Crystals that contain magnesium: calculated maximum zone-centre phonon frequency without LO shift, Debye temperature and effective hole mass

For 9 crystals that contain magnesium, we calculated the maximum zone-centre phonon frequency without LO shift, Debye temperature and effective hole mass using PBEsol as implemented in GPAW 26.7.0, and the results are collected here. These results do not tell us if every crystal listed can be made. Some exist only on paper.

| crystal | max. phonon at Γ, no LO shift (cm⁻¹) | elastic Debye temperature (K) | hole mass (mₑ) |
|---|---|---|---|
| MgZnHgTe3 (P3m1) | 266 | 168.77 | 0.13 |
| MgCd2Te2S (I-4m2) | 286 | 179.55 | 0.27 |
| MgScSe2I (I-4m2) | 295 | 194.73 | 1.21 |
| MgHgS2 (P6_3mc) | 374 | 208.63 | 0.30 |
| MgZnHgS3 (P3m1) | 361 | 241.85 | 0.36 |
| SrMgS2 (P4/mmm) | 305 | 404.70 | 0.43 |
| MgO (wurtzite) | 523 | 549.89 | 0.97 |
| SrMgO2 (P4/mmm) | 480 | 566.99 | 1.05 |
| MgGeN2 (R-3m) | 677 | 835.91 | 0.69 |

As a general tendency, the maximum zone-centre phonon frequency without LO shift is higher in crystals whose Debye temperature is higher. Compare SrMgS2 and MgHgS2: the Debye temperature is higher for SrMgS2 (404.70 K against 208.63 K), while the maximum zone-centre phonon frequency without LO shift of SrMgS2 is lower (305 cm⁻¹ against 374 cm⁻¹).

The Debye temperature is highest for MgGeN2 (835.91 K) and lowest for MgZnHgTe3 (168.77 K). The mean Debye temperature comes to 206.42 K across the 3 crystals that contain mercury, and to 455.30 K across the others.